## Minimum direct gaps of crystals that contain strontium

Table of minimum direct gaps, calculated with HSE06 in VASP, covering 9 crystals that contain strontium. Before these runs the structures were relaxed with a different method, PBEsol. Mean atomic masses were taken from the formulae and are not outputs of the runs.

```
crystal            structure  mean atomic mass (u)  minimum direct gap (eV)
SrTiFe2O6                 R3                    34                      3.3
BaSrTi2O6             P4/mmm                    42                      3.3
SrTiO3                I4/mcm                    37                      3.4
BaSrTi2O6               Pmm2                    42                      3.6
Sr2NbGaO6              Fm-3m                    43                      4.9
Ba2SrHf3O9            P4/mmm                    69                      5.5
SrZrO3                   R3c                    45                      5.5
SrCl2                   Pnnm                    53                      6.8
CsSrF3      cubic perovskite                    56                      8.5
```

For the 4 entries that contain titanium, the mean minimum direct gap comes to 3.4 eV, against 6.2 eV for the others. Most crystals with a larger minimum direct gap have a higher mean atomic mass too, but the trend is not strict. Compare SrTiO3 with BaSrTi2O6 (P4/mmm): SrTiO3 has the larger minimum direct gap (3.4 eV against 3.3 eV) but the lower mean atomic mass (37 u against 42 u).